Films that contain nitrogen: calculated surface energy and maximum atomic spin moment

The surface energy and maximum atomic spin moment given here for 9 films that contain nitrogen are results of PBEsol calculations run in the unnamed plane-wave code.

| crystal | crystal structure | film | surface energy (J/m²) | max. spin moment of an atom (μB) |
|---|---|---|---|---|
| Hf2CrCN2(11-20) | P3m1 | 9.5 Å | 3.05 | 1.6 |
| Ti3CrCN3(010) | Cm | 7.5 Å | 2.98 | 1.5 |
| Ti3CrN4(010) | C2/m | 4.4 Å | 2.91 | 1.3 |
| Ti2CrN3(001) | Immm | 8.8 Å | 2.79 | 1.8 |
| Ti3Cr2N5(100) | C2/m | 12.8 Å | 2.70 | 1.7 |
| CrW2MoN4(010) | Cm | 4.2 Å | 2.47 | 0.8 |
| ZrCrCN(11-20) | P3m1 | 7.6 Å | 1.49 | 0.9 |
| TaCrN2(010) | Cm | 6.2 Å | 1.48 | 1.7 |
| Na2MnN2(11-20) | P-3m1 | 4.5 Å | 0.20 | 2.7 |

No clear trend links the maximum atomic spin moment to the surface energy here. Of all entries, Na2MnN2(11-20) has the largest maximum atomic spin moment (2.7 μB) and CrW2MoN4(010) the smallest maximum atomic spin moment (0.8 μB).